## Table: density and volume per atom for crystals of space group Cm that contain nitrogen

The table lists density and volume per atom for 12 crystals of space group Cm that contain nitrogen, calculated with MACE-MPA-0 in MACE 0.3.16. Unlike the other values, the mean atomic mass follows directly from the formula.

| crystal | mean atomic mass (u) | density (g/cm³) | volume per atom (Å³) |
|---|---|---|---|
| HfGePb2N4 | 90 | 8.85 | 16.92 |
| Nb2VN3 | 46 | 7.58 | 10.18 |
| Sc2GaIn2N5 | 46 | 6.51 | 11.72 |
| AlIn3N4 | 53 | 6.08 | 14.60 |
| Ga2InBN4 | 40 | 6.05 | 11.01 |
| YGa3N4 | 44 | 5.55 | 13.25 |
| Ga3SbAsPN2 | 58 | 5.36 | 17.99 |
| ScAl2Ga2InN6 | 36 | 4.85 | 12.47 |
| Y2Sc3Al3N8 | 32 | 4.54 | 11.55 |
| Al3InN4 | 31 | 4.40 | 11.88 |
| Sc3AlGaBN6 | 27 | 3.85 | 11.74 |
| ScAl3N4 | 23 | 3.26 | 11.58 |

A higher mean atomic mass mostly goes with a higher density. Compare Ga3SbAsPN2 with Nb2VN3: the mean atomic mass of Ga3SbAsPN2 is higher at 58 u (against 46 u), but its density of 5.36 g/cm³ is lower than the 7.58 g/cm³ of Nb2VN3.

Ga3SbAsPN2 is less dense than Nb2VN3 even with heavier atoms, because its atoms take up more room (17.99 Å³ against 10.18 Å³). Density divides mean atomic mass by volume per atom, and here the volume term wins. The highest density belongs to HfGePb2N4 (8.85 g/cm³), the lowest to ScAl3N4 (3.26 g/cm³).

Whether every crystal listed can be made remains open, since calculations of this kind do not show it. Some exist only on paper.